Change in volume per atom and distance to the site's neighbours: values for point defects in crystals that contain oxygen

The following entries cover 11 point defects in crystals that contain oxygen. Their change in volume per atom and distance to the site's neighbours are calculated values, obtained with r2SCAN+SOC in the unnamed code.

```
crystal,crystal structure,defect,change in volume (%),mean distance to neighbours (Å)
Sc2SeO2,I4/mmm,"Cl-doped, cell of 25 atoms",0.0,3.3363
Cu4SeO,P-43m,"Bi-doped, cell of 24 atoms",-0.4,2.5645
BiVO4,I4_1/a,"As-doped, cell of 24 atoms",1.8,2.5271
CaGe2O5,P-1,10% Se,9.1,2.3798
Al2O3,R-3c,4.17% Br,7.3,2.2907
TiSnPb2O6,P4mm,"Y-doped, cell of 40 atoms",4.2,2.2602
SiO2,P3_221,"Se-doped, cell of 27 atoms",7.9,2.2405
AlAgO2,R-3m,"Cd-doped, cell of 28 atoms",4.4,2.2114
LaCuO3,R-3c,"Ag-doped, cell of 40 atoms",2.3,2.0710
IrO2,rutile,25% Se,1.9,2.0184
PbTiO3,P4mm,"Pt-doped, cell of 30 atoms",-3.7,1.9975
```

The distance to the site's neighbours and the change in volume per atom show no clear relation in this table.